**A table of effective electron mass and mean nearest-neighbour distance for crystals that contain zirconium**

Using CP2K with PBE, we obtained the effective electron mass and mean nearest-neighbour distance of 10 crystals that contain zirconium, listed below. The mean atomic mass is not a calculated result but follows directly from the formula.

| crystal | structure | mean atomic mass (u) | electron mass (mₑ) | mean nearest-neighbour distance (Å) |
|---|---|---|---|---|
| ZrHfGeSnO8 | Pm | 49.1 | 0.36 | 2.02 |
| ZrHf2Si2GeN8 | C2 | 49.2 | 0.65 | 1.82 |
| ZrSiGe2O8 | C2 | 32.7 | 0.70 | 1.73 |
| ZrHfTi2O8 | P-1 | 41.1 | 1.03 | 1.99 |
| BaZrPb2O7 | Imma | 68.6 | 0.22 | 2.23 |
| Zr2HfSi2PbO12 | C2 | 45.3 | 2.23 | 1.78 |
| ZrHfSn2O8 | P-1 | 52.9 | 0.39 | 2.09 |
| SrZrAl2O6 | P4/mmm | 32.9 | 0.61 | 2.00 |
| Sr3Zr2O7 | I4/mmm | 46.4 | 0.52 | 2.22 |
| BaSrZr2O6 | Pmm2 | 50.3 | 0.50 | 2.26 |

The mean nearest-neighbour distance ranges from 1.73 Å for ZrSiGe2O8 to 2.26 Å for BaSrZr2O6. As a general tendency, the mean nearest-neighbour distance is smaller in crystals whose effective electron mass is larger. Compare Sr3Zr2O7 and ZrHfGeSnO8: the effective electron mass is larger for Sr3Zr2O7 (0.52 mₑ against 0.36 mₑ), while the mean nearest-neighbour distance of Sr3Zr2O7 is larger (2.22 Å against 2.02 Å).